### Change in volume per atom and distance to the site's neighbours for a set of chlorine-doped crystals

For this exercise we took 7 chlorine-doped crystals and calculated their change in volume per atom and distance to the site's neighbours with PBE, using VASP 6.6.1. The results are in the table.

| crystal | crystal structure | defect | change in volume (%) | mean distance to neighbours (Å) |
|---|---|---|---|---|
| LiB2C4 | Cmmm | Cl-doped, cell of 28 atoms | 10.0 | 2.1145 |
| AlGaO3 | Cm | Cl-doped, cell of 30 atoms | 5.6 | 2.2854 |
| Zr2CN | P-3m1 | Cl-doped, cell of 36 atoms | 2.1 | 2.5678 |
| Cd3Hg2Te5 | R3m | Cl-doped, cell of 30 atoms | 1.2 | 3.1164 |
| Se | Pbam | Cl-doped, cell of 32 atoms | 1.1 | 2.6028 |
| Cs2InAgBr6 | I4/mmm | Cl-doped, cell of 30 atoms | −0.7 | 2.7397 |
| Te | P3_121 | Cl-doped, cell of 27 atoms | −0.8 | 2.9215 |

When we sorted the crystals by change in volume per atom, the distance to the site's neighbours mostly went the other way: where the change in volume per atom was larger, the distance to the site's neighbours was usually smaller. The trend breaks for Cl-doped Cd3Hg2Te5 and Cl-doped Cs2InAgBr6. Although the change in volume per atom of Cl-doped Cd3Hg2Te5 is larger (1.2 %, compared with −0.7 % for Cl-doped Cs2InAgBr6), the distance to the site's neighbours of Cl-doped Cd3Hg2Te5 is larger (3.1164 Å, compared with 2.7397 Å). Of all the crystals, Cl-doped LiB2C4 had the largest change in volume per atom (10.0 %), while Cl-doped Te had the smallest (−0.8 %).